Calculated values of volume per atom and density across crystals that contain manganese

For 7 crystals that contain manganese, we calculated the volume per atom and density with PBE, using the unnamed code, and the results are collected in the table below. Unlike the other columns, the mean atomic mass comes from the formula rather than from the calculations.

```
crystal    structure  mean atomic mass (u)  volume per atom (Å³)  density (g/cm³)
MnBr3      ReO3 type                    74                 36.36            3.364
MnSi     zinc blende                    42                 19.91            3.463
MnF2          rutile                    31                 13.88            3.705
MnO         wurtzite                    35                 14.34            4.107
MnSe       rock salt                    67                 19.61            5.670
MnI        CsCl type                    91                 24.20            6.238
MnSb          P4/mmm                    88                 23.28            6.301
```

The largest volume per atom in the table belongs to MnBr3 (36.36 Å³), and the smallest belongs to MnF2 (13.88 Å³). In general, the volume per atom is larger where the mean atomic mass is higher, although the trend is not strict. The trend does not hold for MnSe and MnSi. Although the mean atomic mass of MnSe, 67 u, is higher than that of MnSi, 42 u, its volume per atom is smaller, at 19.61 Å³ against 19.91 Å³.